Comparing crystals of space group R3m by longitudinal speed of sound and maximum zone-centre phonon frequency without LO shift

In this example, Quantum ESPRESSO 7.5 and PBEsol were used to calculate the longitudinal speed of sound and maximum zone-centre phonon frequency without LO shift for 17 crystals of space group R3m, and the results are collected in the table below.

<table>
<tr><th>crystal</th><th>longitudinal speed of sound (km/s)</th><th>max. phonon at Γ, no LO shift (cm⁻¹)</th></tr>
<tr><td>MgHgSe2</td><td>3.4</td><td>269.8</td></tr>
<tr><td>HfSiGe4N8</td><td>7.5</td><td>948.5</td></tr>
<tr><td>Al5As4P</td><td>6.1</td><td>433.9</td></tr>
<tr><td>AlBPN</td><td>10.4</td><td>858.9</td></tr>
<tr><td>ZnAlAsS</td><td>5.6</td><td>407.3</td></tr>
<tr><td>Al3In2As3P2</td><td>5.3</td><td>425.1</td></tr>
<tr><td>MgZnSeS</td><td>4.9</td><td>350.0</td></tr>
<tr><td>MgCdSe2</td><td>3.9</td><td>276.6</td></tr>
<tr><td>Al2O3</td><td>10.0</td><td>856.9</td></tr>
<tr><td>Al4AsP3</td><td>7.2</td><td>454.6</td></tr>
<tr><td>ZnAlPS</td><td>6.5</td><td>454.2</td></tr>
<tr><td>HgCdSe2</td><td>3.2</td><td>180.6</td></tr>
<tr><td>B2PN</td><td>12.2</td><td>986.1</td></tr>
<tr><td>Zn2CdHgSe4</td><td>3.6</td><td>222.8</td></tr>
<tr><td>ScAlN2</td><td>8.5</td><td>685.6</td></tr>
<tr><td>ZnAlSbS</td><td>4.7</td><td>407.9</td></tr>
<tr><td>Cd2TeSe</td><td>3.4</td><td>175.2</td></tr>
</table>

One trend stands out: when the maximum zone-centre phonon frequency without LO shift is higher, the longitudinal speed of sound is in most cases higher too. Looking closely, HfSiGe4N8 and Al2O3 do not fit the pattern. The maximum zone-centre phonon frequency without LO shift is 948.5 cm⁻¹ for HfSiGe4N8 and 856.9 cm⁻¹ for Al2O3, while the longitudinal speed of sound is 7.5 km/s for HfSiGe4N8 and 10.0 km/s for Al2O3, so the longitudinal speed of sound of HfSiGe4N8 is lower. A quick scan shows that the longitudinal speed of sound ranges from 3.2 km/s for HgCdSe2 up to 12.2 km/s for B2PN. A clear trend appears in ZnAlPS 6.5 km/s, ZnAlAsS 5.6 km/s, ZnAlSbS 4.7 km/s. Going down the group for the one element that changes, the longitudinal speed of sound goes down at every step. If we average separately, the 4 crystals that contain nitrogen reach a mean longitudinal speed of sound of 9.7 km/s, and the rest reach 5.2 km/s.